For this exercise we take 12 films with (001) faces and tabulate their mean nearest-neighbour distance and density of states near the Fermi level. Every value was calculated with LDA, using SIESTA.

\begin{tabular}{lrrrr}
\hline
crystal & crystal structure & film & mean nearest-neighbour distance (Å) & DOS within 0.2 eV of the Fermi level (states/eV per atom) \\
\hline
Zr3CN2(001) & Immm & 9.9 Å & 2.211 & 0.411 \\
ScS(001) & rock salt & 7.7 Å & 2.474 & 0.452 \\
BaNiS2(001) & P4/nmm & 8.8 Å & 2.472 & 0.453 \\
Al2Ni(001) & Immm & 16.0 Å & 2.509 & 0.454 \\
MnAu2(001) & I4/mmm & 13.0 Å & 2.706 & 0.506 \\
TaW2(001) & Fmmm & 20.2 Å & 2.701 & 0.531 \\
NiSb2(001) & Pnnm & 7.8 Å & 2.438 & 0.566 \\
MoB(001) & Cmcm & 10.7 Å & 2.038 & 0.600 \\
TiGe2(001) & – & 11 Å, Ti at the surface & 2.597 & 0.727 \\
Co3Se3S(001) & – & 11 Å, S at the surface & 2.214 & 0.973 \\
ZrAg(001) & P4/nmm & 13.1 Å & 2.841 & 0.983 \\
VNi2(001) & Immm & 15.0 Å & 2.446 & 1.033 \\
\hline
\end{tabular}

In this table there is no clear relation between the mean nearest-neighbour distance and the density of states near the Fermi level. Compare ScS(001) and VNi2(001). Their mean nearest-neighbour distances are nearly equal (2.474 Å and 2.446 Å), whereas the density of states near the Fermi level is 0.452 states/eV per atom for the one and 1.033 states/eV per atom for the other.